Computed formation energy, density and effective hole mass for selected crystals that contain titanium

In the table, 12 crystals that contain titanium appear with their formation energy, density and effective hole mass. Each value was calculated with PBEsol in VASP.

| crystal | structure | formation energy (eV/atom) | density (g/cm³) | hole mass (mₑ) |
|---|---|---|---|---|
| Sr2HfTiO6 | P4/m | -3.365 | 6.51 | 1.2 |
| TiO2 | Pbcn | -3.151 | 4.35 | 1.5 |
| Mg2ZrTiO6 | R3 | -3.108 | 4.37 | 2.6 |
| HfTiSi2O8 | I-4m2 | -3.104 | 5.56 | 2.1 |
| Sr3HfTiSnO9 | Amm2 | -3.023 | 6.39 | 1.3 |
| TiSiO4 | P-3m1 | -2.904 | 1.91 | 1.1 |
| Sr3TiSnO7 | I4mm | -2.816 | 5.55 | 1.4 |
| HfTi2Pb3O9 | Cm | -2.492 | 8.90 | 0.5 |
| Zr2TiSnPb4O12 | I4mm | -2.255 | 8.28 | 0.6 |
| Ti2SnPb3O9 | P4mm | -2.095 | 8.42 | 0.6 |
| Ti4Co3IrSb4 | P-43m | -0.726 | 8.48 | 0.7 |
| TiP2S6 | Fdd2 | -0.611 | 2.17 | 1.4 |

On the whole, the effective hole mass was smaller where the density was higher. This did not hold for HfTiSi2O8 and TiSiO4. Although the density was higher for HfTiSi2O8 (5.56 g/cm³) than for TiSiO4 (1.91 g/cm³), the effective hole mass of HfTiSi2O8 (2.1 mₑ) was larger than that of TiSiO4 (1.1 mₑ). Nearly equal densities did not mean similar effective hole masses: TiO2 and Mg2ZrTiO6, at 4.35 g/cm³ and 4.37 g/cm³, had effective hole masses of 1.5 mₑ and 2.6 mₑ. For the 3 entries that contain lead, the mean effective hole mass came to 0.6 mₑ, whereas the other entries gave 1.5 mₑ. In this set, the effective hole mass ranged from 0.5 mₑ for HfTi2Pb3O9 to 2.6 mₑ for Mg2ZrTiO6.

It should be kept in mind that calculations like these do not show whether all of these crystals can be made. Some exist only on paper.